The table below lists the change in volume per atom, distance to the site's neighbours and density of states near the Fermi level of 11 point defects in crystals that contain tin, as calculated with PBE+D3(BJ) in GPAW 26.7.0.

```
crystal    crystal structure                                          defect  change in volume (%)  mean distance to neighbours (Å)  DOS within 0.4 eV of the Fermi level (states/eV per atom)
TiSnSe4                P-3m1                                          25% Bi                 3.636                             3.28                                                       0.45
ZrSnTe4                P-3m1                                          25% Bi                −1.459                             3.08                                                       0.59
TaSnSe4                P-3m1                       I-doped, cell of 24 atoms                 3.780                             3.01                                                       0.43
Pt2SnSe6               P-3m1                      Br-doped, cell of 36 atoms                 1.584                             2.90                                                       0.25
ZrSnSe2S2               P2/m   25% Cl, +3% biaxial strain in the (100) plane                 2.194                             2.78                                                       0.21
Cu5AuSn6               P-3m1                                        16.7% In                −0.817                             2.74                                                       0.33
TiPtSnSe6               P3m1                      As-doped, cell of 36 atoms                −1.078                             2.66                                                       0.35
PtSnSe4                P-3m1                      Al-doped, cell of 24 atoms                −3.083                             2.59                                                       0.19
Sn4Te3S5                  Cm                                        12.5% Al                −2.004                             2.54                                                       0.25
CdSn5O6                   Pm                                         16.7% N                −1.533                             2.20                                                       0.17
SnO                   P4/nmm  25% N, +1.2% biaxial strain in the (001) plane                −1.442                             2.18                                                       0.21
```

Of the crystals listed, ZrSnTe4 with 25% Bi has the highest density of states near the Fermi level, 0.59 states/eV per atom, and CdSn5O6 with 16.7% N the lowest, 0.17 states/eV per atom. As the distance to the site's neighbours increases, the density of states near the Fermi level mostly increases too. Br-doped Pt2SnSe6 and As-doped TiPtSnSe6 form an exception: with distance to the site's neighbours values of 2.90 Å and 2.66 Å, the density of states near the Fermi level of Br-doped Pt2SnSe6 (0.25 states/eV per atom) is lower than that of As-doped TiPtSnSe6 (0.35 states/eV per atom).